The table below lists the volume per atom and lattice parameter c of 9 crystals of space group P-6 that contain carbon, all calculated with MACE-MPA-0 in MACE.

| crystal | volume per atom (Å³) | c (Å) |
|---|---|---|
| Sr2Hg2TeC | 27.020 | 8.76 |
| Ca2Hg2TeC | 24.099 | 8.43 |
| TaNbC2 | 12.511 | 6.07 |
| Ta5NbC6 | 12.305 | 6.06 |
| TaNb5C6 | 12.448 | 6.03 |
| TaNbCN | 11.817 | 5.99 |
| HfMoCN | 11.889 | 5.94 |
| TaNb2V3C6 | 11.397 | 5.84 |
| TaRuC2 | 11.281 | 5.79 |

At the top end of the lattice parameter c values sits Sr2Hg2TeC with 8.76 Å. At the bottom end is TaRuC2 with 5.79 Å. On the whole, the volume per atom rises with the lattice parameter c. Ta5NbC6 and TaNb5C6 run against this pattern. Ta5NbC6 has the larger lattice parameter c (6.06 Å vs. 6.03 Å), and still its volume per atom, 12.305 Å³, is smaller than the 12.448 Å³ found for TaNb5C6. Of the crystals listed, 6 contain tantalum. Their lattice parameter c averages 5.96 Å, against 7.71 Å for the remaining ones.